Calculated maximum atomic spin moment and gap between filled and empty levels for point defects in crystals that contain titanium

Let's start with the table. It has 6 point defects in crystals that contain titanium, and the maximum atomic spin moment and gap between filled and empty levels for each come from calculations with optB88-vdW in SIESTA. One thing to keep in mind: the structures were relaxed beforehand with a different method, PBE.

```
crystal    crystal structure                                      defect  max. spin moment of an atom (μB)  gap between filled and empty levels (eV)
Li2TiCoO4               C2/m                                      25% Ni                             2.289                                     0.151
Ti3NiO6                   R3                                     8.33% N                             1.081                                     0.000
TiO2                    Pnma                Ti vacancy, cell of 23 atoms                             0.796                                     0.401
ZrTi3O8                 C222  Ti vacancy (site 1 of 2), cell of 35 atoms                             0.627                                     0.450
PbTiO3                  P4mm                   N-doped, cell of 30 atoms                             0.574                                     0.310
Zr2HfTiO8              I-42m                  Nb-doped, cell of 24 atoms                             0.563                                     0.000
```

Knowing the gap between filled and empty levels of a crystal in this table doesn't really tell you much about its maximum atomic spin moment. Among these crystals, Li2TiCoO4 with 25% Ni has the largest maximum atomic spin moment, 2.289 μB, while Nb-doped Zr2HfTiO8 has the smallest, 0.563 μB.